# Comparing density and volume per atom across crystals of space group I4/mmm

For 11 crystals of space group I4/mmm, we worked out the density and volume per atom. The method was PBE, and the program was VASP. The table shows the values. The mean atomic mass is not a calculated result. It follows from the formula. Volumes from PBE are usually a bit larger than measured. This makes the densities slightly too low.

| crystal | density (g/cm³) | mean atomic mass (u) | volume per atom (Å³) |
|---|---|---|---|
| LiB4O2 | 2.2 | 11.74 | 8.79 |
| Co | 9.0 | 58.93 | 10.86 |
| Mg2GeN2 | 4.2 | 29.85 | 11.93 |
| Pd2Ru | 11.6 | 104.64 | 14.93 |
| Be2Tl | 7.6 | 74.13 | 16.14 |
| Ta | 16.4 | 180.95 | 18.34 |
| SiS3 | 2.7 | 31.07 | 19.28 |
| SrCu2As2 | 6.2 | 72.91 | 19.55 |
| Sc2Hf | 6.3 | 89.47 | 23.56 |
| GaSb2 | 6.7 | 104.41 | 25.91 |
| KCd2 | 4.3 | 87.97 | 33.69 |

Of all the crystals, Ta has the highest density (16.4 g/cm³). LiB4O2 has the lowest density (2.2 g/cm³). The density and the mean atomic mass tend to rise together. A crystal with a higher density usually has a higher mean atomic mass too. The trend does not hold for Co and Sc2Hf. Co has a density of 9.0 g/cm³ and Sc2Hf one of 6.3 g/cm³. Still, the mean atomic mass of Co is lower: 58.93 u against 89.47 u. Heavier atoms do not make Sc2Hf denser than Co. Its atoms take up more room, with 23.56 Å³ per atom against 10.86 Å³. So its density is lower.